Listed below are 7 crystals that contain oxygen with their shear modulus and volume per atom. All values were calculated with r2SCAN in VASP.

| crystal | structure | shear modulus (GPa) | volume per atom (Å³) |
|---|---|---|---|
| SrO | rock salt | 60.2 | 17.27 |
| BaZrO3 | cubic perovskite | 101.4 | 14.96 |
| Al3GaO6 | R3 | 148.3 | 8.78 |
| GeSiO3 | cubic perovskite | 143.2 | 9.16 |
| SrPd2O6 | P-31m | 33.8 | 13.87 |
| MoO3 | P4/nmm | 75.7 | 14.17 |
| LaAgO2 | R-3m | 23.1 | 19.38 |

Where the volume per atom is larger, the shear modulus is mostly lower. Against this tendency, BaZrO3 has a larger volume per atom than SrPd2O6 (14.96 Å³ against 13.87 Å³) and still a higher shear modulus (101.4 GPa against 33.8 GPa).